This entry collects band gap and effective hole mass of 17 crystals of space group R3m. We calculated everything with r2SCAN, using VASP. For the mean atomic mass, the formula is all we need, so it isn't a result of the calculations.

```
crystal     band gap (eV)  hole mass (mₑ)  mean atomic mass (u)
In5B2N7             0.367            0.20                  49.6
HgPb3Te4            0.696            0.45                 166.6
GaBP2               0.720            0.26                  35.6
Al5Sb3As2           0.819            0.23                  65.0
Cd5Te4Se            0.820            0.22                 115.1
Cd4HgS5             0.929            0.31                  81.1
RbGeI3              1.029            0.15                 107.8
Ba2AuN              1.032            1.20                 121.4
AlB4As4N            1.061            0.30                  38.4
CdPbTe2             1.180            0.49                 143.7
Zn3Cd2Se4S          1.319            0.37                  76.9
Al4CdAs4S           1.956            0.33                  55.2
BaMnO3              2.216            2.88                  48.1
Mg4CdTe5            2.227            0.43                  84.8
Mg5Te3Se2           2.421            0.56                  66.2
AlBiO3              3.131            1.39                  56.8
KClO3               5.587            2.66                  24.5
```

There is a general tendency for a larger effective hole mass to come with a larger band gap. Compare HgPb3Te4 with RbGeI3: effective hole mass is 0.45 mₑ and 0.15 mₑ, band gap is 0.696 eV and 1.029 eV. So HgPb3Te4 has the larger effective hole mass but the smaller band gap.